The change in volume per atom and distance to the site's neighbours shown below for 10 point defects in crystals that contain germanium were calculated with MACE-MPA-0, with every run done in MACE.

| crystal | crystal structure | defect | change in volume (%) | mean distance to neighbours (Å) |
|---|---|---|---|---|
| WMoSi3Ge | P4mm | Pb-doped, cell of 24 atoms | 5.0 | 2.818 |
| Si3Ge2Sn | P3m1 | Sb-doped, cell of 24 atoms | 0.1 | 2.629 |
| Si7Ge6C | Cm | 14.3% Ga | 0.8 | 2.444 |
| Si7Ge | Amm2 | Ga-doped, cell of 32 atoms | 0.3 | 2.390 |
| Si4GeC3 | Cm | 16.7% As | 8.1 | 2.332 |
| MnNiGe | P6_3/mmc | 16.7% Al, −2% biaxial strain in the (0001) plane | −1.2 | 2.326 |
| Si3Ge7 | R3m | B-doped, cell of 30 atoms | −2.7 | 2.158 |
| Si2GeN4 | I-42d | 12.5% In | 4.5 | 2.111 |
| SiGe3O8 | Cmmm | Sb-doped, cell of 24 atoms | 5.2 | 2.002 |
| Ge3C | P2/m | 25% P | 5.6 | 1.872 |

The largest change in volume per atom in the table, 8.1 %, is found for Si4GeC3 with 16.7% As. At the other end, B-doped Si3Ge7 has the smallest change in volume per atom, −2.7 %. Set against the change in volume per atom, the distance to the site's neighbours of these crystals shows no evident trend. For the other crystals the mean change in volume per atom is 1.6 %, whereas the 3 crystals that contain carbon average 4.8 %.